# Maximum shift of a host atom and density of states near the Fermi level calculated for point defects in crystals that contain selenium

For 12 point defects in crystals that contain selenium, the maximum shift of a host atom and density of states near the Fermi level are given in the following table. The values were obtained from calculations with LDA in CP2K.

| crystal | crystal structure | defect | max. shift of a host atom (Å) | DOS within 0.4 eV of the Fermi level (states/eV per atom) |
|---|---|---|---|---|
| TiSe2 | CdI2 type | Se interstitial, cell of 28 atoms | 0.4 | 0.41 |
| ZrTiSe4 | P2/m | Se vacancy (next to 1 Ti and 2 Zr), cell of 23 atoms | 0.4 | 0.35 |
| ZrTiSe2S2 | P-3m1 | Ti vacancy, cell of 23 atoms | 0.1 | 0.44 |
| Sn2Te2SeS | P3m1 | Te vacancy (site 1 of 2), cell of 23 atoms | 0.1 | 0.37 |
| TiMoTe2Se2 | P-6m2 | Ti vacancy, cell of 23 atoms | 0.0 | 0.37 |
| ZrMoTe2Se2 | Pm | Se vacancy (site 2 of 2), cell of 23 atoms | 0.4 | 0.54 |
| Ti2Se3S | P3m1 | H interstitial, cell of 25 atoms | 0.1 | 0.34 |
| TiMoSe4 | P-6m2 | Mo vacancy, cell of 23 atoms | 0.0 | 0.59 |
| TiSnSe4 | P-3m1 | Se vacancy (next to 3 Ti), cell of 23 atoms | 0.3 | 0.39 |
| Sc2ZrAs2Se2 | Pmmm | Se-on-As antisite (4-fold site), cell of 28 atoms | 0.0 | 0.33 |
| TiSeS | P3m1 | Ti vacancy, cell of 26 atoms | 0.1 | 0.34 |
| GeSnSe4 | P-3m1 | Ge-on-Sn antisite, cell of 36 atoms | 0.1 | 0.28 |

From these values, no clear connection between maximum shift of a host atom and density of states near the Fermi level can be drawn. Of all crystals in the table, the Mo vacancy in TiMoSe4 has the highest density of states near the Fermi level, 0.59 states/eV per atom, while the Ge-on-Sn antisite in GeSnSe4 has the lowest density of states near the Fermi level, 0.28 states/eV per atom. A mean density of states near the Fermi level of 0.50 states/eV per atom is found for the 3 crystals that contain molybdenum, and one of 0.36 states/eV per atom for all the others.